For 10 films that contain barium, the mean nearest-neighbour distance and minimum direct gap given here were obtained from calculations with PBEsol, performed in GPAW.

```
crystal           crystal structure                     film  mean nearest-neighbour distance (Å)  minimum direct gap (eV)
Ba2ICl3(001)                      –    9 Å, I at the surface                               3.0689                    4.246
BaO2(001)                    I4/mmm                   10.1 Å                               1.8658                    2.156
BaSrZnAs2(11-20)               P3m1                    4.4 Å                               2.7187                    0.295
BaMoS4(001)                  I4_1/a                    4.1 Å                               2.3444                    1.755
BaCl2(001)                        –   9 Å, Cl at the surface                               3.0255                    5.293
BaTe(110)                         –  10 Å, Ba at the surface                               3.3571                    1.711
BaTe3(100)                  P-42_1m                    4.0 Å                               3.1319                    0.975
BaPbS2(11-20)                  R-3m                    6.5 Å                               2.9504                    0.579
BaCd2Sb2(10-11)               P-3m1                    7.3 Å                               2.9101                    0.846
BaCSNCl(010)                 P2_1/m                    6.9 Å                               1.9615                    3.848
```

In the present set, the minimum direct gap offers no clear indication of the mean nearest-neighbour distance. Among the crystals in the table, BaCl2(001) has the largest minimum direct gap, at 5.293 eV, and BaSrZnAs2(11-20) has the smallest minimum direct gap, at 0.295 eV.